This table holds calculated values of the density, band gap, formation energy and effective electron mass for 7 crystals that contain nitrogen. The calculations were done in VASP 6.6.1 at the r2SCAN level.

| crystal | density (g/cm³) | band gap (eV) | formation energy (eV/atom) | electron mass (mₑ) |
|---|---|---|---|---|
| Ca3BBr3N2 (R32) | 2.973 | 3.71 | -1.93 | 0.400 |
| Sc3Al2GaN6 (Amm2) | 3.994 | 1.98 | -1.54 | 0.656 |
| Sc2Al2InN5 (C2/m) | 5.225 | 1.88 | -1.35 | 0.495 |
| YInAsN (P3m1) | 5.331 | 1.27 | -0.95 | 0.185 |
| ScTaN2O (Cmmm) | 5.472 | 1.85 | -2.13 | 0.433 |
| AlGa4InN6 (P3m1) | 5.857 | 1.24 | -0.70 | 0.193 |
| HfMoN2O2 (C2/m) | 6.703 | 0.97 | -1.82 | 0.792 |

There is a general tendency for the density to be lower in crystals whose band gap is larger. An exception appears with ScTaN2O and YInAsN. The density of ScTaN2O is higher (5.472 g/cm³, against 5.331 g/cm³ for YInAsN), even though ScTaN2O has the larger band gap (1.85 eV, against 1.27 eV).